# Calculated lattice parameter c and volume per atom for crystals of space group P6_3/mcm that contain boron

I ran 9 crystals of space group P6_3/mcm that contain boron through VASP 6.6.1 at the PBE level. The table gives their lattice parameter c and volume per atom. The mean atomic mass column comes straight from the formula, not from the calculations.

```
crystal,mean atomic mass (u),c (Å),volume per atom (Å³)
V5Hg3B,96.4,4.841,15.5
Mn5Ga3B,55.0,5.009,12.4
V5Ge3B,53.7,4.942,12.8
V5Si3B,38.9,4.842,12.1
Zr5Ni3B,71.4,5.487,16.8
Er5Co3B,113.8,6.316,19.7
Zr5Co3B,71.5,5.717,16.6
Cr5Si3B,39.4,4.707,11.1
Mn5In3B,70.0,5.243,15.6
```

Cr5Si3B has the smallest lattice parameter c here, 4.707 Å. At the other end is Er5Co3B, with 6.316 Å. Crystals with a larger volume per atom mostly have a larger lattice parameter c as well. It's a tendency, not a rule.

V5Hg3B and Mn5Ga3B go against this. V5Hg3B has the larger volume per atom of the two (15.5 Å³ against 12.4 Å³), but its lattice parameter c is smaller: 4.841 Å against 5.009 Å. The mean lattice parameter c is 4.875 Å for the 3 crystals that contain vanadium. For all others it is 5.413 Å.